# Calculated ionisation energy and minimum direct gap of sheets that contain iodine

Each row gives the calculated ionisation energy and minimum direct gap of one of 16 sheets that contain iodine (HSE06, VASP). The crystal structures were relaxed beforehand with PBE+D3(BJ).

```
crystal           form  ionisation energy (eV)  minimum direct gap (eV)
SrIF      single layer                    7.43                     5.75
LaIO      single layer                    7.23                     4.83
BiI3      single layer                    7.09                     3.51
MgI2          2 layers                    7.01                     4.95
CdI2      single layer                    6.96                     3.68
PbI2      single layer                    6.91                     3.67
CdPbI4        2 layers                    6.65                     3.32
BiSbI6        2 layers                    6.64                     2.87
SbI3      single layer                    6.55                     2.91
InAgI4    single layer                    6.30                     1.88
AgI           3 layers                    6.14                     2.53
NbIBrO    single layer                    6.09                     1.89
AlCuI4        3 layers                    5.64                     1.89
CuI       single layer                    5.60                     3.31
Bi2PICl2      2 layers                    5.47                     1.68
Cd2AsI    single layer                    4.58                     1.07
```

Of all entries, SrIF has the highest ionisation energy, at 7.43 eV, while Cd2AsI has the lowest, at 4.58 eV. Crystals with a larger minimum direct gap mostly have a higher ionisation energy as well. Compare CuI and InAgI4: the minimum direct gap is 3.31 eV against 1.88 eV, so larger for CuI, but the ionisation energy of CuI, 5.60 eV, is lower than the 6.30 eV of InAgI4.